For 11 crystals of three elements, the transverse speed of sound and elastic constant C44 were calculated with PET-OMat-S in UPET and are given in the table.

| crystal | structure | transverse speed of sound (km/s) | C44 (GPa) |
|---|---|---|---|
| K3SF | Pm-3m | 2.626 | 10 |
| Al2InN3 | P-3m1 | 4.702 | 111 |
| In3NiAg | P3m1 | 1.772 | 28 |
| TaNbSe8 | P422 | 2.254 | 29 |
| Ni3AgC | Pm-3m | 2.675 | 48 |
| Mg2Mn2N | P4/mmm | 3.424 | 62 |
| GeSn2S3 | P-3m1 | 2.413 | 45 |
| Ca4As2O | I4/mmm | 3.502 | 39 |
| Sc4Al3Ru | Im-3m | 3.779 | 98 |
| KAsS2 | R-3m | 3.017 | 27 |
| SrZnO2 | P4/mmm | 3.028 | 32 |

The values of elastic constant C44 span from 111 GPa for Al2InN3 down to 10 GPa for K3SF. Most crystals with a higher transverse speed of sound also show a higher elastic constant C44.

KAsS2 and GeSn2S3 are one exception to this tendency: KAsS2 has the higher transverse speed of sound (3.017 km/s against 2.413 km/s), yet its elastic constant C44 is lower (27 GPa against 45 GPa). The mean elastic constant C44 is 27 GPa for the 3 crystals that contain sulfur and 56 GPa for the others.